**Calculated electron affinity, band gap and ionisation energy of films that contain nitrogen**

Each of the 13 films that contain nitrogen in the table was calculated with LDA in CP2K, and the rows give the resulting electron affinity, band gap and ionisation energy. All calculations start from structures that were relaxed earlier with r2SCAN.

```
crystal           crystal structure    film  electron affinity (eV)  band gap (eV)  ionisation energy (eV)
Sc4InN5(010)                   Immm   4.5 Å                     3.3          0.945                   4.250
CdSiSbN(11-20)                 P3m1   7.8 Å                     4.0          1.049                   5.051
ScAl2InN4(11-20)               P3m1   6.6 Å                     3.6          1.577                   5.155
Al2GaB3N6(10-10)               P31m   4.3 Å                     3.4          1.799                   5.215
MgCd2C3N6(010)                 C2/m   5.2 Å                     3.2          2.076                   5.319
GaInAsN(11-20)                  R3m   3.6 Å                     4.0          1.340                   5.351
In3P2N(11-20)                  P3m1   7.9 Å                     4.7          0.665                   5.383
Al2AsN(010)                      Cm   3.6 Å                     3.3          2.384                   5.641
Ga3AlN4(010)                     Cm   4.7 Å                     4.4          1.377                   5.792
ZnGeN2(11-20)                   R3m   4.8 Å                     5.3          0.517                   5.840
AlGa3P2N2(010)                   Cm   3.5 Å                     3.5          2.447                   5.950
Al5GaN6(10-10)                 P31m  14.1 Å                     3.0          3.034                   6.029
KCSN(010)                      Pbcm   6.6 Å                     2.0          4.225                   6.210
```

As a rule, where the band gap is larger, the electron affinity is smaller. The band gap of ScAl2InN4(11-20) is larger than that of Sc4InN5(010), 1.577 eV compared with 0.945 eV, and still its electron affinity is larger: 3.6 eV for ScAl2InN4(11-20), 3.3 eV for Sc4InN5(010). The 4 crystals that contain indium have a mean band gap of 1.132 eV, the others one of 2.101 eV.